For this table we calculated the formation energy, maximum zone-centre phonon frequency without LO shift, minimum direct gap and minimum optical phonon frequency of 7 crystals of three elements, using vdW-DF-cx as implemented in SIESTA.

```
crystal,formation energy (eV/atom),"max. phonon at Γ, no LO shift (cm⁻¹)",minimum direct gap (eV),min. optical phonon at Γ (cm⁻¹)
MgPbO2 (P4mm),-1.746,535.4,2.2,183.33
MgZnO2 (P4/mmm),-2.252,488.8,2.8,176.96
Ca2PH (P3m1),-0.906,892.4,1.7,156.62
ScInN2 (R3m),-1.064,582.6,1.4,100.97
Zn2BrN (P3m1),-0.383,588.3,0.2,78.71
Ag3SCl (R3),-0.244,287.3,1.0,59.24
CuAgBr2 (P-4m2),-0.355,164.1,0.9,-36.06
```

At the upper end of the formation energy range is Ag3SCl, with -0.244 eV/atom. At the lower end is MgZnO2, with -2.252 eV/atom. There is a general trend in the table for the formation energy to be lower where the minimum optical phonon frequency is higher. The trend does not hold for MgPbO2 and MgZnO2. MgPbO2 has a higher minimum optical phonon frequency than MgZnO2 (183.33 cm⁻¹ and 176.96 cm⁻¹). Its formation energy of -1.746 eV/atom is still higher than the -2.252 eV/atom of MgZnO2.

Negative values in this phonon table are how the workflow reports imaginary frequencies. If one appears, the structure is not stable in the form given here.